Here we compare 13 films with (101) faces by their density of states near the Fermi level, work function and surface energy. Every value comes from a PBE calculation in the unnamed code.

| crystal | crystal structure | film | DOS within 0.2 eV of the Fermi level (states/eV per atom) | work function (eV) | surface energy (J/m²) |
|---|---|---|---|---|---|
| PtRh(101) | P4/mmm | 20.3 Å | 1.90 | 5.4 | 1.74 |
| NiPt(101) | P4/mmm | 17.4 Å | 1.51 | 5.3 | 1.68 |
| Ca3Cu2Cl2O4(101) | I4/mmm | 11.4 Å | 0.21 | 5.1 | 0.73 |
| CoIrSi4(101) | P4/mmm | 12.8 Å | 0.35 | 5.0 | 1.09 |
| Pt2Si(101) | I4/mmm | 9.9 Å | 0.31 | 4.9 | 1.24 |
| Co2Pt3Rh(101) | P4/mmm | 7.9 Å | 1.46 | 4.9 | 2.02 |
| LaMn2Si2(101) | I4/mmm | 7.5 Å | 0.83 | 4.4 | 1.59 |
| CrSb2(101) | I4/mcm | 8.6 Å | 0.78 | 4.3 | 0.60 |
| KFe2As2(101) | I4/mmm | 3.6 Å | 0.66 | 4.3 | 0.80 |
| Ba2YCu3O6(101) | P4/mmm | 3.7 Å | 1.03 | 4.0 | 0.74 |
| In2Ag(101) | I4/mcm | 6.7 Å | 0.51 | 4.0 | 0.47 |
| Zr2Al(101) | I4/mcm | 4.2 Å | 1.49 | 3.8 | 1.65 |
| Na2Zn(101) | I4/mcm | 4.5 Å | 0.45 | 2.7 | 0.28 |

The surface energy ranges from 0.28 J/m² for Na2Zn(101) up to 2.02 J/m² for Co2Pt3Rh(101). Where the surface energy is higher, the density of states near the Fermi level tends to be higher too. The trend does not hold for Pt2Si(101) and CrSb2(101). The surface energy of Pt2Si(101) (1.24 J/m²) exceeds that of CrSb2(101) (0.60 J/m²), while the density of states near the Fermi level of Pt2Si(101) (0.31 states/eV per atom) is lower than the 0.78 states/eV per atom of CrSb2(101). Compare Ca3Cu2Cl2O4(101) and Ba2YCu3O6(101): almost equal in surface energy (0.73 J/m² and 0.74 J/m²), they part ways in density of states near the Fermi level (0.21 states/eV per atom and 1.03 states/eV per atom).